Calculations with UPET 0.3.1 at the PET-MAD-S 1.6 level furnish the volume per atom and Young's modulus of the 18 crystals that contain tin collected in the following table.

```
crystal               volume per atom (Å³)  Young's modulus (GPa)
SiSnC2 (P3m1)                       13.171                    291
Li5CdAg6Sn4 (Fmm2)                  18.586                     54
Si10SnC (Cm)                        19.262                    141
Sn5C3 (P-43m)                       20.183                    106
GeSn2C (P-4m2)                      21.762                     96
Si7Sn (P-43m)                       21.803                    117
SnPb3SeS3 (Pm-3m)                   27.027                     69
HfSnTe2S2 (Imma)                    27.558                     51
Ge8Sn4Te8Se3S (P3m1)                28.081                     49
Ge4Sn2Pb3C (R3m)                    28.190                     60
SnSb (rock salt)                    28.695                     82
HfW2SnTe8 (C2/m)                    30.283                     40
Sn4Te3Se (Pm-3m)                    31.352                     54
GeSn2Pb (P3m1)                      33.660                     51
SrSn2 (P4_332)                      34.609                     15
GeSn2Pb3 (P3m1)                     36.426                     41
Sn4Pb (I-4m2)                       36.848                     42
Cs4SnPb3I12 (I4/m)                  48.797                     18
```

The volume per atom ranges from 13.171 Å³ for SiSnC2 to 48.797 Å³ for Cs4SnPb3I12. A larger volume per atom tends to go with a lower Young's modulus in this table. Compare Si7Sn with Li5CdAg6Sn4: the volume per atom is larger for Si7Sn (21.803 Å³, against 18.586 Å³), whereas the Young's modulus is higher (117 GPa, against 54 GPa).